In this table you will find 14 crystals that contain boron. I computed their mean nearest-neighbour distance, minimum direct gap and effective electron mass with r2SCAN+rVV10, running VASP.

```
crystal	mean nearest-neighbour distance (Å)	minimum direct gap (eV)	electron mass (mₑ)
B2O3 (R-3c)	1.37	5.772	0.68
B2O3 (P3_121)	1.37	7.653	1.57
B6AsN5 (R32)	1.51	2.072	0.67
AlBN2 (Pmm2)	1.53	3.317	0.47
GaBN2 (Aem2)	1.55	3.704	0.51
InBN2 (Pmm2)	1.60	0.472	0.24
SrSc2B2O7 (R32)	1.60	4.822	0.61
GaBN2 (P3m1)	1.69	1.115	0.38
Al3B5P2N6 (P3m1)	1.71	0.334	0.06
B2PN (P-4m2)	1.74	0.655	0.30
AlB2PN2 (I-4m2)	1.77	1.562	0.35
BP (P6_3/mmc)	1.85	1.018	0.43
In5BN6 (R3)	1.91	0.472	0.06
B2Te3 (R-3c)	2.17	0.552	0.21
```

If we sort the table by minimum direct gap, Al3B5P2N6 comes at one end with 0.334 eV and B2O3 (P3_121) at the other with 7.653 eV. If I compare two crystals from the table, the one with the larger effective electron mass more often than not has the larger minimum direct gap. I would point to B6AsN5 and GaBN2 (Aem2) as a case that goes against this. Although B6AsN5 has the larger effective electron mass (0.67 mₑ, compared with 0.51 mₑ), its minimum direct gap (2.072 eV) is smaller than that of GaBN2 (Aem2) (3.704 eV). Calculations of this kind leave open whether each of these crystals can be made. A few exist only on paper.